## Table of Fermi velocity and density of states near the Fermi level, crystals of space group Cmmm

We calculated Fermi velocity and density of states near the Fermi level for 7 crystals of space group Cmmm. The runs used PBE in GPAW 26.7.0. Results are in the table. Before these calculations, the structures were relaxed with PBEsol.

| crystal | mean Fermi velocity (×10⁵ m/s) | DOS within 0.2 eV of the Fermi level (states/eV per atom) |
|---|---|---|
| AlTl | 13.545 | 0.45 |
| MnAg3 | 5.325 | 0.47 |
| Co2NiRu | 2.933 | 1.38 |
| HfTiC2 | 5.863 | 0.25 |
| MnCu3 | 4.384 | 0.46 |
| BaSr | 3.306 | 1.11 |
| MnAu3 | 5.940 | 0.43 |

The Fermi velocity of AlTl is the highest in the set (13.545 ×10⁵ m/s). The Fermi velocity of Co2NiRu is the lowest (2.933 ×10⁵ m/s). Sorting by Fermi velocity roughly reverses the order by density of states near the Fermi level. A higher Fermi velocity mostly means a lower density of states near the Fermi level. AlTl and HfTiC2 go against this. AlTl has the higher Fermi velocity (13.545 ×10⁵ m/s against 5.863 ×10⁵ m/s), yet its density of states near the Fermi level is higher: 0.45 states/eV per atom against 0.25 states/eV per atom. MnCu3 4.384 ×10⁵ m/s, MnAg3 5.325 ×10⁵ m/s, MnAu3 5.940 ×10⁵ m/s: one element steps down its group, and the Fermi velocity goes up at every step.